Listed are 6 crystals of space group R3m with their band gap, effective hole mass and effective electron mass, as calculated in FLEUR with revPBE. Relaxation of the structures had been done with PBE, ahead of the calculations listed here. Some of the crystals considered exist only on paper, and calculations of this kind do not show which of them can be made.

```
crystal	band gap (eV)	hole mass (mₑ)	electron mass (mₑ)
YTlSeS	1.48	0.32	1.4
LuTlSeS	1.19	0.30	1.0
LaTlSeS	1.99	0.42	0.9
Y2ZnO4	2.41	2.60	0.4
Al2AsP	1.47	0.29	0.3
GaBP2	0.54	0.27	0.3
```

Where the band gap was larger, the effective hole mass was mostly larger too. Against this tendency, Al2AsP had a larger band gap than LuTlSeS (1.47 eV and 1.19 eV) but a smaller effective hole mass (0.29 mₑ and 0.30 mₑ). At the top of the range in effective hole mass stood Y2ZnO4 with 2.60 mₑ, and at the bottom GaBP2 with 0.27 mₑ.